### Exercise: band gaps for crystals of space group Pnma

The table holds calculated band gaps for 10 crystals of space group Pnma. The method was r2SCAN, and the program was VASP. The atomic positions and cells had already been relaxed with PBE+D3(BJ). Unlike the other values, the mean atomic mass follows directly from the formula.

| crystal | mean atomic mass (u) | band gap (eV) |
|---|---|---|
| Bi2Se3 | 131.0 | 1.13 |
| CuSbTe2 | 110.1 | 0.38 |
| HgO | 108.3 | 1.37 |
| BiSeCl | 107.8 | 1.97 |
| Sb2Se3 | 96.1 | 0.97 |
| BiSCl | 92.2 | 2.08 |
| BiClO | 86.8 | 3.47 |
| CuSbSe2 | 85.8 | 0.60 |
| Sb2S3 | 67.9 | 1.35 |
| CuSbS2 | 62.4 | 0.87 |

Compare the band gap with the mean atomic mass. No clear pattern appears. 3 crystals in the table contain chlorine. Their mean band gap is 2.51 eV. The other crystals have a mean band gap of 0.95 eV.